We have now completed r2SCAN calculations in VASP 6.6.1 for 16 films with (100) faces that contain oxygen, and the table below gives the resulting ionisation energy, electron affinity and band gap for each of them.

| crystal | crystal structure | film | ionisation energy (eV) | electron affinity (eV) | band gap (eV) |
|---|---|---|---|---|---|
| Ba2Sr2P2O(100) | I4/mmm | 9.6 Å | 2.3 | 1.33 | 0.9 |
| Ca4P2O(100) | I4/mmm | 4.5 Å | 3.2 | 1.78 | 1.4 |
| Na2TeO3(100) | Pma2 | 5.3 Å | 4.1 | 0.94 | 3.1 |
| Sr2MgWO6(100) | I4/m | 5.6 Å | 5.0 | 1.93 | 3.1 |
| YOF(100) | P4/nmm | 9.5 Å | 5.1 | 0.87 | 4.2 |
| ZrSeO(100) | P4/nmm | 5.5 Å | 5.1 | 3.95 | 1.2 |
| Li2MgZrO4(100) | I-4m2 | 10.5 Å | 5.4 | 1.86 | 3.6 |
| KAg2AsO4(100) | I-42m | 8.8 Å | 5.5 | 4.43 | 1.1 |
| ZrO2(100) | P4_2/nmc | 7.2 Å | 6.2 | 2.19 | 4.0 |
| YClO(100) | P4/nmm | 5.8 Å | 6.2 | 1.84 | 4.4 |
| ScTaO4(100) | I-4m2 | 5.9 Å | 6.5 | 3.89 | 2.6 |
| Cd2Sn3O8(100) | C2/m | 10.6 Å | 6.5 | 4.30 | 2.2 |
| BSbO4(100) | I-4 | 4.8 Å | 6.6 | 2.63 | 3.9 |
| HfTiO4(100) | Pmma | 7.8 Å | 7.0 | 4.24 | 2.8 |
| TiWO5(100) | Pmn2_1 | 3.8 Å | 7.2 | 4.14 | 3.1 |
| MgBi2O6(100) | P4_2/mnm | 9.7 Å | 8.2 | 7.22 | 1.0 |

Of all the entries, MgBi2O6(100) shows the highest ionisation energy, namely 8.2 eV, and Ba2Sr2P2O(100) the lowest, namely 2.3 eV. Looking across the table, the ionisation energy and the electron affinity mostly move together, so that a higher ionisation energy usually comes with a larger electron affinity.

The comparison between BSbO4(100) and KAg2AsO4(100) runs the other way. Although the ionisation energy of BSbO4(100) is higher, at 6.6 eV against 5.5 eV, its electron affinity is smaller, at 2.63 eV against 4.43 eV. The electron affinity of Li2MgZrO4(100) and of KAg2AsO4(100) differs clearly (1.86 eV and 4.43 eV) even though their ionisation energy is nearly identical (5.4 eV and 5.5 eV).